Below are the band gap, effective hole mass and effective electron mass of 8 crystals of four elements. The calculations used optB88-vdW as implemented in VASP. The geometries used here come from earlier relaxations with PBEsol. Mean atomic masses need no calculation of the kind above. They are read off the chemical formula.

```
crystal     structure  band gap (eV)  hole mass (mₑ)  mean atomic mass (u)  electron mass (mₑ)
YScAl2O6       P4/mmm          1.819            0.71                  28.4                0.72
ScInSi2O7          C2          3.664            2.27                  29.8                0.54
Sr3ZrTi2O9      P-3m1          2.235            1.20                  39.6                0.62
Ge5Te2Se2S         Cm          0.348            0.09                  80.8                0.14
ZrHfSn2O8         P-1          2.715            1.75                  52.9                0.42
Cs2CuBiCl6      Fm-3m          0.950            0.47                  75.1                0.38
LaNbSn2O6       Fm-3m          1.255            0.47                  56.5                0.27
ZrSnPb2O6        I4/m          2.413            0.87                  72.0                0.32
```

Of all entries, ScInSi2O7 has the largest band gap (3.664 eV) and Ge5Te2Se2S the smallest band gap (0.348 eV). Crystals with a larger effective hole mass mostly have a larger band gap as well. Sr3ZrTi2O9 and ZrSnPb2O6 go against this tendency. Sr3ZrTi2O9 has the larger effective hole mass (1.20 mₑ against 0.87 mₑ), yet its band gap is smaller: 2.235 eV against 2.413 eV.

Calculations of this kind do not show whether all of these crystals can be made. Some of them exist only on paper.